Here we have 8 crystals of three elements. For each one the table gives the band gap, transverse speed of sound and volume per atom. These are calculated values, from revPBE runs in SIESTA 5.4.2.

<table>
<tr><th>crystal</th><th>structure</th><th>band gap (eV)</th><th>transverse speed of sound (km/s)</th><th>volume per atom (Å³)</th></tr>
<tr><td>TiMoN2</td><td>P-3m1</td><td>0.00</td><td>5.395</td><td>10.04</td></tr>
<tr><td>CdPbTe2</td><td>R-3m</td><td>0.00</td><td>1.565</td><td>33.08</td></tr>
<tr><td>BaTaO3</td><td>cubic perovskite</td><td>0.00</td><td>3.238</td><td>14.21</td></tr>
<tr><td>Co2NiS4</td><td>C2/m</td><td>0.00</td><td>3.001</td><td>14.67</td></tr>
<tr><td>TiWC2</td><td>P4/mmm</td><td>0.00</td><td>4.588</td><td>10.39</td></tr>
<tr><td>AlMoN2</td><td>P-3m1</td><td>0.00</td><td>5.451</td><td>9.46</td></tr>
<tr><td>HfGeO4</td><td>Cmmm</td><td>1.22</td><td>3.685</td><td>11.64</td></tr>
<tr><td>CsNaF2</td><td>R-3m</td><td>5.57</td><td>1.819</td><td>20.97</td></tr>
</table>

In this set, AlMoN2 has the highest transverse speed of sound: 5.451 km/s. CdPbTe2 lies at the other end, with 1.565 km/s. In this table, ranking by volume per atom gives the reverse of the ranking by transverse speed of sound. No crystal is out of place.